## Effective electron mass, mean nearest-neighbour distance and formation energy for a set of crystals that contain iodine

Below are 14 crystals that contain iodine with their effective electron mass, mean nearest-neighbour distance and formation energy. The values come from calculations with PBEsol, run in GPAW. Note on the mean atomic mass: it is taken from the formula. It was not calculated.

```
crystal,structure,mean atomic mass (u),electron mass (mₑ),mean nearest-neighbour distance (Å),formation energy (eV/atom)
Cs2IBr,Pmma,118.16,0.291,3.707,-1.8069
Cs2NaI3,P-3m1,111.58,0.317,3.553,-1.5960
RbBaI3,Pnma,120.70,0.987,3.458,-1.8867
Li2SnPbI6,P4/mmm,110.12,0.089,3.314,-0.6899
CsNaICl,P4/mmm,79.56,0.427,3.241,-1.5773
Rb2SrSnIBr5,Pmmm,90.37,0.244,3.133,-1.6129
NaInICl,P4/mmm,75.04,0.183,3.089,-1.0679
In4I2BrCl,Cm,103.55,0.181,3.058,-0.6717
CsGeI2Cl,Pmmm,98.96,0.806,3.014,-1.1150
CsGeI2Br,Pmm2,107.85,0.203,2.974,-1.1203
CsAuI2Cl,I4/mmm,123.83,0.154,2.842,-0.9738
Rb2CdICl3,Immm,73.80,0.482,2.797,-1.5079
Mg2AsI,P3m1,62.61,0.132,2.694,-0.8240
Cu2ICl,P3m1,72.36,0.185,2.374,-0.3050
```

The largest value of the formation energy is −0.3050 eV/atom, for Cu2ICl. The smallest is −1.8867 eV/atom, for RbBaI3. Crystals with a larger effective electron mass mostly have a lower formation energy.

CsGeI2Cl is an exception. Its effective electron mass is larger than that of Rb2SrSnIBr5 (0.806 mₑ against 0.244 mₑ). But its formation energy is higher: −1.1150 eV/atom against −1.6129 eV/atom. The trend likewise fails for Rb2CdICl3 and Cs2IBr. With 0.482 mₑ, Rb2CdICl3 has a larger effective electron mass than Cs2IBr at 0.291 mₑ. But Rb2CdICl3 has a higher formation energy: −1.5079 eV/atom against −1.8069 eV/atom.